### Copper vacancies: defect formation energy and density of states near the Fermi level

For 12 copper vacancies the calculated defect formation energy and density of states near the Fermi level are given below. The calculations used PBEsol and were run in VASP.

```
crystal    crystal structure                                                                             defect  defect formation energy (eV)  DOS within 0.4 eV of the Fermi level (states/eV per atom)
MgCuSb                 I-4m2              Cu vacancy, −1.5% biaxial strain in the (001) plane, cell of 23 atoms                           0.1                                                        0.2
Al2NiCuPt               P3m1                                                       Cu vacancy, cell of 29 atoms                           1.0                                                        0.5
MnAlCu2              Heusler                                                       Cu vacancy, cell of 31 atoms                           1.0                                                        0.4
CoCuPt2                 Pmmm                                                       Cu vacancy, cell of 31 atoms                           1.4                                                        1.0
AlCu3                 P2_1/m                              Cu vacancy (next to 1 Al and 11 Cu), cell of 31 atoms                           1.2                                                        0.3
Cu3Pd                 P4/mmm  Cu vacancy (site 1 of 2), −2% biaxial strain in the (001) plane, cell of 31 atoms                           1.3                                                        0.4
CuPt                    R-3m                                                       Cu vacancy, cell of 31 atoms                           1.3                                                        0.6
AlCu                    C2/m                                         Cu vacancy (site 1 of 3), cell of 29 atoms                           0.6                                                        0.2
Al3Ni2Cu                Cmmm                                                       Cu vacancy, cell of 23 atoms                           0.4                                                        0.3
Ti2CuW2                   Cm                                                       Cu vacancy, cell of 24 atoms                           1.8                                                        1.0
ZnCu                    R-3m                                                       Cu vacancy, cell of 31 atoms                           1.0                                                        0.3
YCu2                    Imma                                                       Cu vacancy, cell of 23 atoms                           0.7                                                        0.6
```

Crystals with a higher defect formation energy tend to have a higher density of states near the Fermi level as well, though not in every case. The Cu vacancy in AlCu3 and the Cu vacancy in YCu2 go against this tendency. The Cu vacancy in AlCu3 has the higher defect formation energy (1.2 eV against 0.7 eV), yet its density of states near the Fermi level is lower (0.3 states/eV per atom against 0.6 states/eV per atom). All defects are taken as neutral. Their energies refer to atoms exchanged with the pure elements.